**Results for crystals that contain silicon: Debye temperature, mean nearest-neighbour distance and estimated Vickers hardness**

For 16 crystals that contain silicon, the Debye temperature, mean nearest-neighbour distance and estimated Vickers hardness were computed at the r2SCAN level with the unnamed code. The table gives the results.

```
crystal   structure  elastic Debye temperature (K)  mean nearest-neighbour distance (Å)  estimated Vickers hardness (GPa)
SiC4           R-3m                         1533.9                                 1.61                             42.83
SiGe5N8         I-4                          698.1                                 1.80                             18.02
Si13Ge           R3                          621.9                                 2.36                             10.26
Si13Sn           R3                          577.3                                 2.37                              9.66
Si3Ge         P-4m2                          549.7                                 2.37                             10.00
Si7Ge4C          Cm                          527.6                                 2.24                             10.03
Si7Sn            Pm                          523.7                                 2.38                              8.95
SiGe          P-6m2                          474.2                                 2.38                              9.47
Si9GeSn2       P31m                          471.4                                 2.40                              8.53
Si3Ge5        P-43m                          446.9                                 2.41                              9.30
Si5Ge6Sn         C2                          428.4                                 2.42                              8.75
SiGe5         P-3m1                          405.4                                 2.43                              8.85
SiGe7        Pmn2_1                          396.6                                 2.43                              8.70
Si2Ge3Sn     Cmc2_1                          389.5                                 2.44                              8.04
SiGe2Sn          Cm                          354.7                                 2.46                              7.31
SiSn7          P3m1                          231.0                                 2.75                              4.09
```

At the top of the Debye temperature range stands SiC4 with 1533.9 K. At the bottom stands SiSn7 with 231.0 K. The Debye temperature and the mean nearest-neighbour distance tend to move in opposite directions. Where the Debye temperature is higher, the mean nearest-neighbour distance is mostly smaller. An exception appears between Si13Sn (Debye temperature 577.3 K, mean nearest-neighbour distance 2.37 Å) and Si7Ge4C (Debye temperature 527.6 K, mean nearest-neighbour distance 2.24 Å). The Debye temperature is higher for Si13Sn, but its mean nearest-neighbour distance is larger.